### Results for crystals of space group P2 (band gaps)

What follows are calculated band gaps for 11 crystals of space group P2. I did the calculations in GPAW at the HSE06@PBE level. The structures themselves come from an earlier relaxation with PBEsol. The mean atomic mass I list is simply worked out from the formula of each crystal.

| crystal | band gap (eV) | mean atomic mass (u) |
|---|---|---|
| SiGeSnSe6 | 1.05 | 77.03 |
| Zn2TeSe | 1.28 | 84.33 |
| SiGeSnS6 | 2.11 | 45.75 |
| GaInHgS4 | 2.29 | 73.34 |
| AuW2SbO8 | 2.37 | 67.87 |
| HfGePbO6 | 3.76 | 61.59 |
| SiGeSnO6 | 4.75 | 35.05 |
| CaZnW2O8 | 5.08 | 50.09 |
| GeCO4 | 5.89 | 24.77 |
| ZrSiO4 | 6.67 | 30.55 |
| SiCO4 | 8.62 | 17.35 |

SiCO4 comes out on top in band gap at 8.62 eV, while SiGeSnSe6 sits at the bottom with 1.05 eV. Where the band gap is larger, the mean atomic mass is mostly lower. Compare AuW2SbO8 with SiGeSnS6. The band gap of AuW2SbO8 is 2.37 eV, that of SiGeSnS6 2.11 eV, but the mean atomic mass of AuW2SbO8, 67.87 u, is higher than that of SiGeSnS6, 45.75 u.